Elastic constant C11, elastic constant C12 and transverse speed of sound across crystals of space group P4/mmm

Below are 12 crystals of space group P4/mmm. The elastic constant C11, elastic constant C12 and transverse speed of sound shown for them are PET-OMat-S results from UPET.

```
crystal     C11 (GPa)  C12 (GPa)  transverse speed of sound (km/s)
MnGa2             226      -5.19                               3.2
Cs2MgPbBr6         41       8.14                               1.4
SnPbTe2            63      42.70                               1.7
AlTlSeS            95      46.17                               1.6
PbSnS2             89      58.97                               2.1
Mn4Al5Ni          284      62.54                               4.0
TiAl2Co4W         321     115.64                               3.2
RuW               494     134.69                               2.8
TaAl2Ru3          372     146.92                               3.3
TaNbRu2           355     148.79                               2.5
TiNbCo6           277     160.37                               3.4
Ta2WMo3           397     163.45                               2.5
```

The elastic constant C12 and the elastic constant C11 tend to move together. A higher elastic constant C12 usually comes with a higher elastic constant C11. There can be exceptions. Not every pair follows this. For TiNbCo6, the elastic constant C12 is 160.37 GPa, above the 134.69 GPa of RuW. But the elastic constant C11 of TiNbCo6 is 277 GPa, which is lower than the 494 GPa of RuW.